Lattice parameter a and density of states near the Fermi level across crystals of the WC type

Below are lattice parameter a and density of states near the Fermi level of 11 crystals of the WC type, calculated with AM05 using VASP 6.6.1. Mean atomic masses are from the formulas, not from the runs.

```
crystal	a (Å)	mean atomic mass (u)	DOS within 0.2 eV of the Fermi level (states/eV per atom)
PtRu	2.73	148.1	1.35
NiPd	2.65	82.6	1.94
MoP	3.20	63.5	0.38
NiCu	2.46	61.1	0.87
MoN	2.84	55.0	0.52
MoC	2.89	54.0	0.21
NbN	2.93	53.5	0.12
AlCu	2.75	45.3	0.24
GaN	2.94	41.9	0.26
CrN	2.65	33.0	0.66
SiC	2.83	20.0	0.29
```

The highest density of states near the Fermi level belongs to NiPd (1.94 states/eV per atom) and the lowest to NbN (0.12 states/eV per atom). Crystals with a higher density of states near the Fermi level mostly have a smaller lattice parameter a. An exception: MoP has a higher density of states near the Fermi level than MoC (0.38 states/eV per atom, 0.21 states/eV per atom), and still its lattice parameter a is larger (3.20 Å, 2.89 Å).